# Calculated work function and surface energy of films with (110) faces

For 8 films with (110) faces, the work function and surface energy were computed with PBE using CP2K, and the results are collected in the following table.

```
crystal       crystal structure    film  work function (eV)  surface energy (J/m²)
Li3Hg(110)                Fm-3m   9.2 Å                3.32                  0.601
YInN2(110)               P4/mmm   7.2 Å                3.74                  0.794
Y2ZnPt(110)              P4/mmm   7.5 Å                3.42                  1.077
NiPtSi(110)        half-Heusler   5.9 Å                4.91                  1.468
VAl(110)                 P4/mmm  15.1 Å                4.39                  1.827
TiAlNi2(110)            Heusler   8.3 Å                4.35                  1.830
TiRu(110)             CsCl type   6.5 Å                4.67                  2.589
WMo(110)              CsCl type   4.5 Å                4.48                  2.900
```

The lowest surface energy was calculated for Li3Hg(110), 0.601 J/m², whereas WMo(110) reaches the highest surface energy in the set, 2.900 J/m². A broad positive relation between surface energy and work function is observed: a higher surface energy mostly goes with a larger work function. A counterexample is TiAlNi2(110), whose surface energy (1.830 J/m²) is higher than that of NiPtSi(110) (1.468 J/m²) but whose work function (4.35 eV) is smaller than the value for NiPtSi(110) (4.91 eV).